Maximum atomic spin moment and density of states near the Fermi level calculated for point defects in crystals that contain cobalt

The table below lists the maximum atomic spin moment and density of states near the Fermi level of 11 point defects in crystals that contain cobalt. All values were calculated with r2SCAN in VASP 6.6.1.

```
crystal   crystal structure                                             defect  max. spin moment of an atom (μB)  DOS within 0.4 eV of the Fermi level (states/eV per atom)
TiCo2           cubic Laves                Co-on-Ti antisite, cell of 24 atoms                               1.8                                                       1.08
CoNi                   R-3m                Co-on-Ni antisite, cell of 32 atoms                               1.9                                                       0.99
Th2Co17                R-3m                       Th vacancy, cell of 37 atoms                               1.9                                                       0.94
FeCo8Ni3              P-31m  Co-on-Ni antisite (site 2 of 2), cell of 36 atoms                               2.8                                                       0.81
Al2CoNi3               P4mm                         Ga-doped, cell of 24 atoms                               1.7                                                       0.61
Co3W               P6_3/mmc                         Nb-doped, cell of 24 atoms                               0.7                                                       0.60
TiCo              CsCl type           far pair of Fe dopants, cell of 32 atoms                               1.4                                                       0.58
Cs2CoF6               Fm-3m                         Al-doped, cell of 36 atoms                               1.1                                                       0.53
LiCoAs               P4/nmm                                             25% Ga                               0.7                                                       0.50
CoSi              CsCl type                         Mn-doped, cell of 32 atoms                               1.1                                                       0.28
Al2CoAg              P4/mmm                         Pb-doped, cell of 32 atoms                               0.8                                                       0.24
```

- The highest density of states near the Fermi level in the table is found for the Co-on-Ti antisite in TiCo2 (1.08 states/eV per atom), and the lowest density of states near the Fermi level for Pb-doped Al2CoAg (0.24 states/eV per atom).
- A larger maximum atomic spin moment mostly goes with a higher density of states near the Fermi level in this table, but not in every case.
- The trend does not hold everywhere. Compared with the Co-on-Ti antisite in TiCo2, the Co-on-Ni antisite in FeCo8Ni3 has a larger maximum atomic spin moment (2.8 μB against 1.8 μB), but its density of states near the Fermi level is lower (0.81 states/eV per atom against 1.08 states/eV per atom).